Calculated formation energies of crystals of space group R-3m

Listed here are the formation energies of 13 crystals of space group R-3m, as obtained from PBE calculations run in Quantum ESPRESSO. The mean atomic mass in the table is not a result of the calculations. It follows directly from the formula.

| crystal | mean atomic mass (u) | formation energy (eV/atom) |
|---|---|---|
| Al4Ni2PtRu | 65 | -0.736 |
| TiNb3N4 | 48 | -1.183 |
| CuPt | 129 | -0.164 |
| In4Si3GeO14 | 38 | -1.984 |
| Zr3Ta2C5 | 70 | -0.856 |
| AlIn3Cd2O8 | 52 | -1.660 |
| Zr4MoN5 | 53 | -1.425 |
| Mg2GaIn3O8 | 42 | -1.911 |
| Zr3Hf2Se10 | 95 | -1.022 |
| Al4AuPd | 69 | -0.524 |
| MgIn2N2 | 56 | -0.168 |
| Na3Au3Sb2 | 113 | -0.368 |
| Hf3TaC4 | 96 | -0.936 |

No crystal in the table exceeds the formation energy of CuPt, which is -0.164 eV/atom, and none falls below that of In4Si3GeO14, which is -1.984 eV/atom. Crystals with a higher mean atomic mass mostly have a higher formation energy as well. The tendency does not hold for Hf3TaC4 and MgIn2N2. With 96 u against 56 u, Hf3TaC4 has the higher mean atomic mass, but with -0.936 eV/atom against -0.168 eV/atom, its formation energy is lower. The 3 crystals that contain oxygen have a mean formation energy of -1.852 eV/atom. For the others, the mean is -0.738 eV/atom.